## Computed effective hole mass, band gap and density across crystals of three elements

The table below lists the effective hole mass, band gap and density of 10 crystals of three elements, all calculated with r2SCAN in GPAW 26.7.0.

```
crystal	hole mass (mₑ)	band gap (eV)	density (g/cm³)
AlInO3 (R-3)	2.199	3.3	5.978
ZrSnO3 (P4mm)	0.539	1.6	5.942
In3TlS4 (I-42m)	0.465	0.4	5.471
AlGa2Sb3 (Cm)	0.106	0.6	5.086
NaGaSe2 (R-3m)	0.495	0.9	4.824
Be4TeSe3 (P-43m)	0.341	2.5	4.474
YAlO3 (P3m1)	1.337	3.5	4.457
AlBAs2 (P-4m2)	0.232	1.0	4.291
CsZnCl3 (cubic perovskite)	1.283	2.0	4.026
K3SbCl6 (Fm-3m)	1.539	3.7	2.200
```

Sorting the table by band gap shows that the effective hole mass mostly increases along with it, in the sense that a larger band gap tends to go with a larger effective hole mass. An exception to this trend shows up with Be4TeSe3 and ZrSnO3. Although Be4TeSe3 has the larger band gap of the two (2.5 eV against 1.6 eV), its effective hole mass is smaller, at 0.341 mₑ against 0.539 mₑ.